# Calculated density of states near the Fermi level, formation energy, Fermi velocity and mean nearest-neighbour distance of crystals that contain molybdenum

The table below lists the calculated density of states near the Fermi level, formation energy, Fermi velocity and mean nearest-neighbour distance of 9 crystals that contain molybdenum, obtained with r2SCAN+rVV10 in VASP 6.6.1.

```
crystal  structure  DOS within 0.2 eV of the Fermi level (states/eV per atom)  formation energy (eV/atom)  mean Fermi velocity (×10⁵ m/s)  mean nearest-neighbour distance (Å)
TaWMo         P3m1                                                       0.44                     -0.0985                            7.40                                 2.75
AlOs2Mo    Heusler                                                       0.61                     -0.2015                            3.64                                 2.65
NbWMo2      P4/mmm                                                       0.45                     -0.0800                            7.63                                 2.76
CrMoN2        Pmm2                                                       0.62                     -0.5057                            3.52                                 2.09
NbVMo2      P4/mmm                                                       0.66                     -0.0713                            6.83                                 2.72
TiNbMo2    Heusler                                                       1.11                     -0.0683                            5.14                                 2.76
TiMo2       I4/mmm                                                       0.76                     -0.1522                            4.90                                 2.69
MoN      rock salt                                                       0.82                     -0.1862                            6.15                                 2.16
NbRuMo2     P4/mmm                                                       1.00                      0.0643                            3.91                                 2.73
```

Reading down the column, NbRuMo2 has the highest formation energy, 0.0643 eV/atom, and CrMoN2 the lowest, -0.5057 eV/atom. If the rows are compared pairwise, the one with the higher formation energy usually also has the larger mean nearest-neighbour distance. Against the tendency, NbRuMo2 combines a higher formation energy than NbWMo2 (0.0643 eV/atom against -0.0800 eV/atom) with a mean nearest-neighbour distance that is smaller (2.73 Å against 2.76 Å). Likewise, compare NbVMo2 with TaWMo. The formation energy of NbVMo2 is higher (-0.0713 eV/atom versus -0.0985 eV/atom), and still its mean nearest-neighbour distance of 2.72 Å is smaller than that of TaWMo, which is 2.75 Å. Among the crystals, 4 contain niobium. Their mean formation energy is -0.0388 eV/atom, while that of the others is -0.2288 eV/atom.